This table gathers calculated values of densities for 13 crystals that contain nitrogen. The calculations used PBEsol and were run in VASP. We list the mean atomic mass for reference. It follows from the formula.

| crystal | density (g/cm³) | mean atomic mass (u) |
|---|---|---|
| Nb3V2N5 (I4/mmm) | 7.6 | 45.06 |
| Sc2AlBN4 (P3m1) | 3.4 | 22.97 |
| ScAl2GaInN5 (Cm) | 4.8 | 35.35 |
| ScAl2InN4 (Cmmm) | 5.4 | 33.72 |
| Zr2HfAlN4 (Pmm2) | 8.4 | 55.49 |
| La2C2BrN4Cl (Pm) | 4.9 | 47.32 |
| Zr2N (rutile) | 6.9 | 65.48 |
| Al3InN4 (Pmn2_1) | 4.5 | 31.47 |
| LiTa2InN4 (I-4m2) | 10.6 | 67.46 |
| Hf3Si3N8 (P-6) | 6.5 | 52.27 |
| Ga5P4N (Imm2) | 4.5 | 48.65 |
| Lu3InN4 (P4/mmm) | 11.2 | 86.97 |
| YAl2N3 (C2/c) | 4.8 | 30.82 |

Among these crystals, Lu3InN4 has the highest density (11.2 g/cm³) and Sc2AlBN4 the lowest (3.4 g/cm³). As a general tendency, the mean atomic mass is higher in crystals whose density is higher. ScAl2InN4 and Ga5P4N go against this trend: ScAl2InN4 has the higher density of the two (5.4 g/cm³ against 4.5 g/cm³), yet its mean atomic mass is lower (33.72 u against 48.65 u). Comparing Ga5P4N and ScAl2InN4, the heavier atoms of Ga5P4N are more than offset by the room they occupy: the volume per atom is 18.06 Å³ against 10.34 Å³. This is why Ga5P4N is less dense. The 3 crystals that contain scandium have a mean density of 4.5 g/cm³, compared with 7.0 g/cm³ for the rest.